**Computed data for crystals that contain gold: density of states near the Fermi level, Fermi velocity and density**

For 13 crystals that contain gold, the table gives the density of states near the Fermi level, Fermi velocity and density as calculated with PBEsol in GPAW.

| crystal | structure | DOS within 0.2 eV of the Fermi level (states/eV per atom) | mean Fermi velocity (×10⁵ m/s) | density (g/cm³) |
|---|---|---|---|---|
| LuScGaAu | F-43m | 0.661 | 3.882 | 10.14 |
| AuSn | R-3m | 0.412 | 13.568 | 11.77 |
| AlCuAu2 | I-4m2 | 0.250 | 9.329 | 13.33 |
| AuPt | CsCl type | 0.722 | 4.502 | 20.12 |
| LaHfCoAu | Amm2 | 0.808 | 3.442 | 11.67 |
| AgAu2Sn | F-43m | 0.265 | 9.357 | 13.81 |
| InAgAu | half-Heusler | 0.390 | 11.308 | 10.77 |
| LiGa2Au | Heusler | 0.269 | 10.497 | 9.07 |
| AlInAu | half-Heusler | 0.288 | 12.275 | 9.10 |
| BeAu | R-3m | 0.319 | 9.397 | 12.79 |
| GaAuTe2 | P-3m1 | 0.429 | 7.576 | 8.97 |
| InAgAu2 | P3m1 | 0.241 | 10.406 | 14.03 |
| Cu2AuBi | F-43m | 0.469 | 7.234 | 12.60 |

In this set, the density of states near the Fermi level does not follow the density in any clear way. Nearly equal density does not imply similar density of states near the Fermi level: AuSn and LaHfCoAu have 11.77 g/cm³ and 11.67 g/cm³, but 0.412 states/eV per atom and 0.808 states/eV per atom. Of all entries, AuPt has the highest density and GaAuTe2 the lowest density, with 20.12 g/cm³ and 8.97 g/cm³.